The following table gives calculated formation energy and density for 8 crystals of space group Imm2 that contain tin. The calculations used PET-MAD-S 1.6 and were carried out in UPET.

```
crystal	formation energy (eV/atom)	density (g/cm³)
SnPb4Te3SeS	-0.51	7.5
Mg6SiGeSn	-0.26	3.0
Ge4Sn	0.03	5.4
SiGe2Sn	0.07	4.8
Si5Ge3Sn2	0.09	4.2
Si2Sn	0.13	3.9
Si2GeSn3	0.13	4.8
GeSnPb2C2	0.96	8.0
```

Knowing the density of a crystal in this set does not tell you much about its formation energy. The formation energy spans a range from −0.51 eV/atom for SnPb4Te3SeS up to 0.96 eV/atom for GeSnPb2C2.